# Band gaps of crystals that contain iodine

The band gaps given below for 8 crystals that contain iodine were obtained from PBEsol calculations performed with Elk. Structural relaxation had been carried out with r2SCAN before the present calculations. The mean atomic mass is fixed by the chemical formula and is therefore not a result of the calculations.

| crystal | structure | band gap (eV) | mean atomic mass (u) |
|---|---|---|---|
| CsI | CsCl type | 3.63 | 129.9 |
| CsSnI3 | cubic perovskite | 0.33 | 126.5 |
| AgI | rock salt | 0.56 | 117.4 |
| KAgI2 | P-3m1 | 2.09 | 100.2 |
| BaIF | P4/nmm | 3.92 | 94.4 |
| Ba2HI2F | P-4m2 | 3.48 | 91.4 |
| BaHI | P4/nmm | 2.62 | 88.4 |
| MgScSe2I | I-4m2 | 1.69 | 70.8 |

We find no consistent trend linking the mean atomic mass to the band gap among the entries listed.

Calculations at the PBEsol level generally underestimate band gaps relative to experiment.